# Calculated densities of states near the Fermi level for crystals that contain bismuth

Calculations with revPBE, run in GPAW, gave the densities of states near the Fermi level of 10 crystals that contain bismuth, which are listed in the table. Before these calculations, the structures were relaxed with PBEsol. The mean atomic mass in the table was not a result of the calculations but followed from the formula of each crystal.

```json
[
  {"crystal": "AuBiTe2 (P3m1)", "DOS within 0.2 eV of the Fermi level (states/eV per atom)": 0.272, "mean atomic mass (u)": 165},
  {"crystal": "HgSiBi2 (P3m1)", "DOS within 0.2 eV of the Fermi level (states/eV per atom)": 0.500, "mean atomic mass (u)": 162},
  {"crystal": "SrBi (Cmcm)", "DOS within 0.2 eV of the Fermi level (states/eV per atom)": 0.742, "mean atomic mass (u)": 148},
  {"crystal": "GaBi (zinc blende)", "DOS within 0.2 eV of the Fermi level (states/eV per atom)": 0.085, "mean atomic mass (u)": 139},
  {"crystal": "VMnBi2Br2 (Pm)", "DOS within 0.2 eV of the Fermi level (states/eV per atom)": 0.596, "mean atomic mass (u)": 114},
  {"crystal": "NbPb2BiO6 (P4/mmm)", "DOS within 0.2 eV of the Fermi level (states/eV per atom)": 0.219, "mean atomic mass (u)": 81},
  {"crystal": "LiCuBi2S6 (R3)", "DOS within 0.2 eV of the Fermi level (states/eV per atom)": 0.679, "mean atomic mass (u)": 68},
  {"crystal": "Ba2NbBiO6 (P4/mmm)", "DOS within 0.2 eV of the Fermi level (states/eV per atom)": 0.132, "mean atomic mass (u)": 67},
  {"crystal": "TiRu2BiO6 (R3)", "DOS within 0.2 eV of the Fermi level (states/eV per atom)": 0.706, "mean atomic mass (u)": 55},
  {"crystal": "TiFe2BiO6 (R3)", "DOS within 0.2 eV of the Fermi level (states/eV per atom)": 0.730, "mean atomic mass (u)": 46}
]
```

Comparing the mean atomic mass with the density of states near the Fermi level gave no clear pattern for the crystals in the table. A nearly equal mean atomic mass did not mean a similar density of states near the Fermi level: LiCuBi2S6 (68 u) and Ba2NbBiO6 (67 u) gave a density of states near the Fermi level of 0.679 states/eV per atom and 0.132 states/eV per atom, respectively.